### Calculated substitution energy, change in volume per atom and distance to the site's neighbours of point defects in crystals that contain sulfur

The table lists the substitution energy, change in volume per atom and distance to the site's neighbours of 8 point defects in crystals that contain sulfur. We calculate all values with PBE+D3(BJ) in VASP.

| crystal | crystal structure | defect | substitution energy (eV) | change in volume (%) | mean distance to neighbours (Å) |
|---|---|---|---|---|---|
| Ga4Se3S | P3m1 | P-doped, cell of 32 atoms | 1.51 | -1.3 | 2.3134 |
| MoSnS4 | P-6m2 | Nb-doped, cell of 24 atoms | -1.17 | 0.5 | 2.4883 |
| Ta2Se3S | P3m1 | As-doped, cell of 24 atoms | 1.58 | -1.6 | 2.6054 |
| HfW3S8 | P-6m2 | Sb-doped, cell of 36 atoms | 4.42 | 2.9 | 2.6233 |
| HfSn3Se6S2 | P3m1 | As-doped, cell of 36 atoms | 2.12 | -1.6 | 2.6896 |
| W2SeS3 | P3m1 | Te-doped, cell of 24 atoms | 1.47 | 3.1 | 2.7041 |
| Mo2TeSe2S | P3m1 | Sb-doped, +1.6% biaxial strain in the (0001) plane, cell of 24 atoms | 1.03 | -0.3 | 2.7824 |
| TaMoS4 | P-3m1 | Bi-doped, cell of 36 atoms | 1.82 | 0.8 | 3.0076 |

Across the table, the distance to the site's neighbours gives no clear indication of the substitution energy. As-doped Ta2Se3S and Sb-doped HfW3S8 have nearly the same distance to the site's neighbours (2.6054 Å and 2.6233 Å) but clearly different substitution energy (1.58 eV and 4.42 eV). The 3 crystals that contain molybdenum have a mean substitution energy of 0.56 eV, and the remaining ones a mean substitution energy of 2.22 eV. The table spans substitution energy values between -1.17 eV, for Nb-doped MoSnS4, and 4.42 eV, for Sb-doped HfW3S8. All defects are neutral, and their energies refer to atoms exchanged with the pure elements.